This table covers 7 crystals of space group Im-3m. Their lattice parameter a, formation energy, Young's modulus and linear thermal expansion coefficient at 300 K were obtained from calculations with PBEsol in Quantum ESPRESSO 7.5.

```
crystal	a (Å)	formation energy (eV/atom)	Young's modulus (GPa)	linear thermal expansion at 300 K (×10⁻⁶/K)
Al3Ru4Si	5.9034	-0.69	317	8.04
Al4Rh3Ir	5.9547	-1.05	269	8.38
ScTi3Ru4	6.1454	-0.70	270	7.07
TaW7	6.3306	-0.05	397	4.40
Nb7Au	6.5135	-0.07	194	7.25
Mg3CdAg4	6.5742	-0.22	79	20.29
YSc3Ag4	6.8710	-0.30	87	14.29
```

Crystals with a larger linear thermal expansion coefficient at 300 K generally have a lower Young's modulus. Al3Ru4Si has a larger linear thermal expansion coefficient at 300 K than ScTi3Ru4 (8.04 ×10⁻⁶/K against 7.07 ×10⁻⁶/K), yet its Young's modulus is higher, at 317 GPa against 270 GPa. Among the crystals listed, TaW7 has the highest Young's modulus, at 397 GPa, and Mg3CdAg4 the lowest Young's modulus, at 79 GPa.